# Crystals of four elements, mean nearest-neighbour distances

This entry collects mean nearest-neighbour distances of 13 crystals of four elements. We calculated everything with PET-OMat-S, using UPET 0.3.1. The mean atomic mass is not a calculated result. It follows directly from the formula.

```
crystal	structure	mean atomic mass (u)	mean nearest-neighbour distance (Å)
SrMg2FeH8	P-3m1	17	1.776
Ta2CrCN2	P-6m2	76	2.165
NbAlRhW	P4mm	102	2.697
Nb2W2As3P5	Cm	78	2.500
Fe2Ni3PdPt2	Pmm2	98	2.590
In3Co3Ni2Pd4	P3m1	89	2.601
BaCrTeS	Pmm2	87	2.720
MnCo2RuSn2	P-3m1	85	2.617
Al2B2PN3	Fmm2	19	1.751
CaZrPN	R3m	44	2.467
ZrTi2Ta2N5	Immm	62	2.175
Ba2VSbO6	Fm-3m	54	2.206
CaMgHN	I-4m2	20	2.259
```

The mean nearest-neighbour distance runs from 1.751 Å for Al2B2PN3 up to 2.720 Å for BaCrTeS. In most cases the crystal with the larger mean nearest-neighbour distance also has the higher mean atomic mass. CaZrPN and Ta2CrCN2 don't fit this. The mean nearest-neighbour distance of CaZrPN is larger (2.467 Å vs. 2.165 Å), but its mean atomic mass of 44 u is lower than the 76 u of Ta2CrCN2. BaCrTeS and Fe2Ni3PdPt2 are another exception: BaCrTeS has the larger mean nearest-neighbour distance (2.720 Å against 2.590 Å), yet its mean atomic mass is lower than that of Fe2Ni3PdPt2 (87 u against 98 u).